Results table: Fermi velocity, degree of spin polarisation near the Fermi level and net spin moment per atom of crystals of four elements

For 6 crystals of four elements, the Fermi velocity, degree of spin polarisation near the Fermi level and net spin moment per atom were calculated in VASP 6.6.1 at the r2SCAN level and are listed below. All geometries come from an earlier relaxation with PBEsol.

```
crystal           mean Fermi velocity (×10⁵ m/s)  degree of spin polarisation (%)  net moment per atom (μB)
TiTaCoRu (Pmmm)                             4.39                             50.6                      0.43
FeNiPtIr (P2/m)                             4.28                             40.4                      1.21
TaCoNiRu (Pmmm)                             4.06                             38.2                      0.35
MnFeCoPd (P4mm)                             3.44                             55.7                      2.11
CdFeNiPb (P4mm)                             3.42                             52.0                      0.69
MnCoRuSi (F-43m)                            1.87                             87.7                      1.01
```

By and large, Fermi velocity decreases as degree of spin polarisation near the Fermi level increases across these crystals. One exception: TiTaCoRu has the higher degree of spin polarisation near the Fermi level (50.6 % against 38.2 % for TaCoNiRu), yet its Fermi velocity (4.39 ×10⁵ m/s) is higher than that of TaCoNiRu (4.06 ×10⁵ m/s). The 3 crystals that contain nickel have a mean degree of spin polarisation near the Fermi level of 43.5 %. The others average 64.7 %.